For 8 crystals of four elements, the bulk modulus, Debye temperature, shear modulus and formation energy were calculated with PET-OMat-S+D3(BJ), using UPET, and are collected in the table below.

| crystal | structure | bulk modulus (GPa) | elastic Debye temperature (K) | shear modulus (GPa) | formation energy (eV/atom) |
|---|---|---|---|---|---|
| Rb4CdAsP | R3m | 14.5 | 134.6 | 6.3 | -0.33 |
| Cd5TeSeS3 | Imm2 | 52.5 | 186.6 | 14.7 | -0.57 |
| In4SbAsP2 | Amm2 | 53.4 | 239.1 | 25.2 | -0.11 |
| Al2InSbAs2 | Imm2 | 59.6 | 275.3 | 28.0 | -0.21 |
| LuScB2S6 | R-3 | 75.0 | 353.4 | 30.0 | -1.23 |
| ScInB2S6 | R-3 | 75.5 | 393.7 | 32.5 | -0.86 |
| SrAlGeH | P3m1 | 52.7 | 401.5 | 44.1 | -0.55 |
| AlInAsN3 | P2_1 | 126.9 | 453.2 | 56.5 | -0.25 |

No crystal in the table has a Debye temperature above that of AlInAsN3, which is 453.2 K, and none has one below that of Rb4CdAsP, which is 134.6 K. If the table is sorted by Debye temperature, the shear modulus column ends up sorted as well, in the same direction and without exception. If we take only the 3 crystals that contain aluminium, the mean Debye temperature is 376.7 K. The crystals outside this group give a mean of 261.5 K.